For 13 crystals that contain magnesium, elastic constant C44, minimum optical phonon frequency and elastic constant C12 were calculated with PET-OMat-S using UPET and are tabulated below.

| crystal | structure | C44 (GPa) | min. optical phonon at Γ (cm⁻¹) | C12 (GPa) |
|---|---|---|---|---|
| MgMn6Ga3As3 | P-6m2 | 55.47 | 94 | 82 |
| Mg2MoB6 | P6/mmm | 88.64 | 117 | 67 |
| Mg4As2S | P4/mmm | 31.01 | 44 | 23 |
| Na2MgMn3O8 | R-3m | 34.92 | 190 | 70 |
| Mg2ZnCdO4 | R-3m | 61.85 | 85 | 99 |
| La2Mg17 | R-3m | 21.51 | 62 | 23 |
| Mg2HgTe2S | P3m1 | 13.51 | 28 | 29 |
| Mg4N | Pm-3m | 50.84 | 197 | 42 |
| Mg2InTl | F-43m | 9.09 | 71 | 31 |
| MgHf11Si8 | P4/m | 112.66 | 80 | 59 |
| Mg2CdSn | F-43m | 13.25 | 73 | 46 |
| Ca2MgNiO6 | P4/mmm | 3.06 | -96 | 60 |
| Mg2ZnCdS4 | P3m1 | 18.28 | 41 | 44 |

Crystals with a higher minimum optical phonon frequency mostly have a higher elastic constant C44. The trend does not hold for Na2MgMn3O8 and MgHf11Si8. Na2MgMn3O8 has the higher minimum optical phonon frequency, 190 cm⁻¹ against 80 cm⁻¹, but its elastic constant C44 is lower, 34.92 GPa against 112.66 GPa. Likewise, Mg2InTl has a higher minimum optical phonon frequency than Mg2ZnCdS4 (71 cm⁻¹ against 41 cm⁻¹), and its elastic constant C44 (9.09 GPa) is nonetheless lower than that of Mg2ZnCdS4 (18.28 GPa). The table gives imaginary frequencies as negative values. Any such value means that the structure is not stable in this form. The calculations leave open whether every crystal here can be made. Some exist only on paper.